The formation energy, density and mean nearest-neighbour distance of 10 crystals of space group I-42d were calculated with PET-MAD-S 1.6 by means of UPET. The values are reported in the table below. Unlike the other quantities, the mean atomic mass follows from the formula and is not a calculated result.

| crystal | formation energy (eV/atom) | density (g/cm³) | mean nearest-neighbour distance (Å) | mean atomic mass (u) |
|---|---|---|---|---|
| Mg2TeS | -1.3527 | 3.13 | 2.5532 | 52 |
| TiSi2N4 | -1.2803 | 3.61 | 1.7702 | 23 |
| AlAgS2 | -0.9338 | 3.88 | 2.3380 | 50 |
| MgGeP2 | -0.4016 | 2.97 | 2.3881 | 40 |
| MgGeAs2 | -0.3455 | 4.13 | 2.4874 | 62 |
| ZnSiAs2 | -0.2802 | 4.69 | 2.3908 | 61 |
| CuBSe2 | -0.2063 | 5.70 | 2.1635 | 58 |
| MgGeSb2 | -0.1260 | 4.50 | 2.6983 | 85 |
| Sn3Pb | 0.1231 | 8.04 | 3.0512 | 141 |
| SiC2N4 | 0.1875 | 3.70 | 1.5236 | 15 |

The mean nearest-neighbour distance tends to be larger where the mean atomic mass is higher. Comparison of ZnSiAs2 with Mg2TeS shows a departure from this pattern. The mean atomic mass of ZnSiAs2 is higher (61 u compared with 52 u), whereas its mean nearest-neighbour distance is smaller (2.3908 Å compared with 2.5532 Å). A similar exception is presented by CuBSe2 relative to MgGeP2. The mean atomic mass of CuBSe2 is higher (58 u against 40 u), while its mean nearest-neighbour distance is smaller, with 2.1635 Å compared with 2.3881 Å. In the series MgGeP2 2.3881 Å, MgGeAs2 2.4874 Å, MgGeSb2 2.6983 Å, in which a single element is replaced by the next one down its group, the mean nearest-neighbour distance rises at each step.